# Table of ionisation energy and minimum direct gap for films with (010) faces that contain oxygen

The following 7 films with (010) faces that contain oxygen were calculated with WC, using Quantum ESPRESSO 7.5. For each crystal the table shows the ionisation energy and minimum direct gap. The crystal structures had been relaxed with PBEsol before these calculations.

| crystal | crystal structure | film | ionisation energy (eV) | minimum direct gap (eV) |
|---|---|---|---|---|
| Sc2TiSiO7(010) | Cm | 8.7 Å | 6.377 | 3.905 |
| PbCO3(010) | – | 8 Å, O at the surface | 6.818 | 3.561 |
| Pb3C3S2O7(010) | – | 8 Å, S at the surface | 5.617 | 2.220 |
| SiGeN2O(010) | Cm | 8.9 Å | 6.569 | 2.042 |
| TiO2(010) | P2_1/c | 9.7 Å | 4.136 | 1.996 |
| Pb3Se2C3O7(010) | – | 8 Å, Se at the surface | 5.112 | 1.757 |
| SnSiO4(010) | Cmmm | 12.9 Å | 7.298 | 1.567 |

The ionisation energy is highest for SnSiO4(010) (7.298 eV) and lowest for TiO2(010) (4.136 eV). For this set of crystals, the minimum direct gap does not follow the ionisation energy in any obvious way. Of the crystals in the table, 3 contain silicon. Their mean ionisation energy is 6.748 eV, while the others average 5.421 eV.